For 14 films that contain aluminium, the surface energy and mean nearest-neighbour distance listed here were obtained from calculations with PET-MAD-S 1.6, carried out in UPET 0.3.1.

| crystal | crystal structure | film | surface energy (J/m²) | mean nearest-neighbour distance (Å) |
|---|---|---|---|---|
| Ti2NbAl3(10-10) | P-3m1 | 3.9 Å | 2.04 | 2.68 |
| AlGa3In2As6(10-10) | P31m | 18.4 Å | 0.53 | 2.47 |
| AlAgS2(11-20) | P3m1 | 12.2 Å | 0.39 | 2.35 |
| AlAg(11-20) | R-3m | 4.4 Å | 1.17 | 2.78 |
| AlGaS3(010) | Cc | 6.4 Å | 0.50 | 2.23 |
| HfAl2(10-10) | P6_3/mmc | 9.0 Å | 1.88 | 2.72 |
| AlGaSbAs(11-20) | R3m | 10.6 Å | 0.65 | 2.49 |
| Al2Ga3P5(11-20) | R3m | 3.9 Å | 0.75 | 2.29 |
| Al3Ag(11-20) | P-6m2 | 10.1 Å | 1.04 | 2.74 |
| GaAlAs2(11-20) | P3m1 | 16.0 Å | 0.69 | 2.44 |
| SrAlGa(11-20) | P-6m2 | 4.4 Å | 0.95 | 2.73 |
| CaAl2Si2(11-20) | P-3m1 | 6.2 Å | 1.06 | 2.58 |
| Al4Ag(100) | C2/m | 8.2 Å | 1.01 | 2.75 |
| Al3GaAs3P(11-20) | R3m | 4.0 Å | 0.67 | 2.36 |

A tendency is apparent: the surface energy is mostly higher in those crystals where the mean nearest-neighbour distance is larger. An exception is found in AlGa3In2As6(10-10) and Al2Ga3P5(11-20). The mean nearest-neighbour distance of AlGa3In2As6(10-10) is larger (2.47 Å against 2.29 Å), but its surface energy, at 0.53 J/m², is lower than that of Al2Ga3P5(11-20), at 0.75 J/m². Averaged over the 7 crystals that contain gallium, the surface energy amounts to 0.68 J/m². For the others, the average is 1.23 J/m².